# Point defects in crystals that contain iodine: substitution energy, distance to the site's neighbours and gap between filled and empty levels

Here we collect 6 point defects in crystals that contain iodine and list their substitution energy, distance to the site's neighbours and gap between filled and empty levels. All values were calculated with PBEsol, using Quantum ESPRESSO 7.5.

| crystal | crystal structure | defect | substitution energy (eV) | mean distance to neighbours (Å) | gap between filled and empty levels (eV) |
|---|---|---|---|---|---|
| LiIO3 | P6_3 | Pb-doped, cell of 30 atoms | 4.466 | 2.446 | 0.0 |
| IClO | R-3 | F-doped, cell of 36 atoms | -0.706 | 2.315 | 0.0 |
| Cs2IF | P4/mbm | S-doped, cell of 32 atoms | 2.589 | 3.978 | 0.6 |
| KI | CsCl type | Te-doped, cell of 32 atoms | 2.667 | 3.647 | 0.0 |
| AgI | I4/mmm | Te-doped, −0.8% biaxial strain in the (001) plane, cell of 32 atoms | 1.065 | 2.867 | 0.0 |
| PbI2 | – | Tl-doped, sheet, cell of 36 atoms | 1.122 | 3.196 | 0.1 |

The distance to the site's neighbours runs from 2.315 Å for F-doped IClO up to 3.978 Å for S-doped Cs2IF. You will see that distance to the site's neighbours and gap between filled and empty levels tend to rise together: where the distance to the site's neighbours is larger, the gap between filled and empty levels is mostly larger as well. Te-doped KI and Tl-doped PbI2 run against this: Te-doped KI has the larger distance to the site's neighbours (3.647 Å against 3.196 Å), yet its gap between filled and empty levels is smaller (0.0 eV against 0.1 eV).

The defects are neutral, and their energies are for atoms exchanged with the pure elements.